## Mean nearest-neighbour distance and minimum direct gap of films with (11-20) faces

The table lists the mean nearest-neighbour distance and minimum direct gap of 13 films with (11-20) faces, as calculated with PBE in Quantum ESPRESSO.

```
crystal            crystal structure                     film  mean nearest-neighbour distance (Å)  minimum direct gap (eV)
LiTaO3(11-20)                    R-3                   10.5 Å                               1.9186                     4.16
SrCaBr4(11-20)                  R-3m                    7.8 Å                               3.0444                     3.45
AlN(11-20)                         –  11 Å, Al at the surface                               1.8625                     2.95
LaBiS3(11-20)                   P3m1                    6.9 Å                               2.6396                     2.04
Cd2SeS(11-20)                   P3m1                    8.6 Å                               2.5470                     1.66
Zn4TeSe2S(11-20)                P3m1                   10.2 Å                               2.4206                     1.58
Al4AsP3(11-20)                   R3m                    7.9 Å                               2.3610                     1.53
ScTlS2(11-20)               P6_3/mmc                    5.7 Å                               2.6078                     1.44
Cd5Se2S3(11-20)                 R-3m                    4.0 Å                               2.5296                     1.07
Ga4InAs2P3(11-20)                R3m                    6.0 Å                               2.4173                     0.68
Ca2NF(11-20)                    R-3m                    5.3 Å                               2.3163                     0.51
AlWN2(11-20)                    P3m1                    6.0 Å                               1.8834                     0.41
InCuSeS(11-20)                   R3m                    8.0 Å                               2.3689                     0.37
```

No clear relation between the mean nearest-neighbour distance and the minimum direct gap is apparent in this table. Of all entries, the mean nearest-neighbour distance is largest for SrCaBr4(11-20) (3.0444 Å) and smallest for AlN(11-20) (1.8625 Å).